The table lists mean nearest-neighbour distance, maximum zone-centre phonon frequency without LO shift, minimum direct gap and minimum optical phonon frequency for 8 crystals of space group P3m1, calculated with PBE in GPAW 26.7.0.

| crystal | mean nearest-neighbour distance (Å) | max. phonon at Γ, no LO shift (cm⁻¹) | minimum direct gap (eV) | min. optical phonon at Γ (cm⁻¹) |
|---|---|---|---|---|
| ZnHgS2 | 2.4385 | 309.22 | 0.43 | 40 |
| ZnCdHgS3 | 2.4631 | 307.34 | 0.50 | 30 |
| MgHgS2 | 2.5057 | 311.07 | 0.83 | 48 |
| ZrCdSeC | 2.2294 | 731.50 | 1.11 | 73 |
| Mg2AsCl | 2.5498 | 326.52 | 1.28 | 62 |
| MgPbTeSe | 2.7445 | 257.60 | 1.83 | 30 |
| YAlO3 | 1.9604 | 756.75 | 2.89 | 127 |
| La2LuYO6 | 2.3116 | 548.32 | 4.23 | 57 |

MgPbTeSe has the largest mean nearest-neighbour distance (2.7445 Å), YAlO3 the smallest (1.9604 Å). As a rule, though not without exceptions, a crystal with a higher maximum zone-centre phonon frequency without LO shift has a smaller mean nearest-neighbour distance. Not every pair follows this. For Mg2AsCl the maximum zone-centre phonon frequency without LO shift is 326.52 cm⁻¹, for ZnHgS2 it is 309.22 cm⁻¹, yet the mean nearest-neighbour distance of Mg2AsCl, at 2.5498 Å, is larger than the 2.4385 Å of ZnHgS2.